Below, 8 point defects in crystals that contain silicon are listed together with their maximum gap near the Fermi level, change in volume per atom and substitution energy. All values were obtained from calculations with PBE in VASP.

\begin{tabular}{lrrrrr}
\hline
crystal & crystal structure & defect & max. gap near the Fermi level (eV) & change in volume (\%) & substitution energy (eV) \\
\hline
SiC & Imm2 & Ga-doped, cell of 30 atoms & 0.339 & 0.711 & 0.952 \\
Si & I-43m & Al-doped, cell of 46 atoms & 1.142 & 0.657 & 1.399 \\
Si3GeSn2N8 & C2 & Al-doped, cell of 28 atoms & 1.496 & 1.667 & 0.959 \\
HfSiO4 & Cmmm & Sc-doped, cell of 24 atoms & 2.090 & -0.158 & 1.883 \\
Si3GeO8 & C2 & Ag-doped, cell of 24 atoms & 2.355 & 0.631 & 11.100 \\
SiGeO4 & Cmmm & Ga-doped, +1.6\% biaxial strain in the (001) plane, cell of 24 atoms & 2.733 & 0.537 & 1.005 \\
Sc2Si2O7 & C2/m & Ti-doped, cell of 33 atoms & 3.350 & -0.813 & 2.333 \\
SiO2 & P4\_2/mnm & Al-doped, cell of 48 atoms & 5.012 & 0.854 & 0.695 \\
\hline
\end{tabular}

A general tendency is observed for the substitution energy to fall as the change in volume per atom rises. The tendency is not followed by Ag-doped Si3GeO8 and Sc-doped HfSiO4. Although the change in volume per atom of Ag-doped Si3GeO8 is larger (0.631 % against −0.158 %), its substitution energy is higher than that of Sc-doped HfSiO4 (11.100 eV against 1.883 eV). With 11.100 eV, the substitution energy of Ag-doped Si3GeO8 is the highest in the table. That of Al-doped SiO2, 0.695 eV, is the lowest. Defect energies are stated for neutral defects, with atoms exchanged with the pure elements.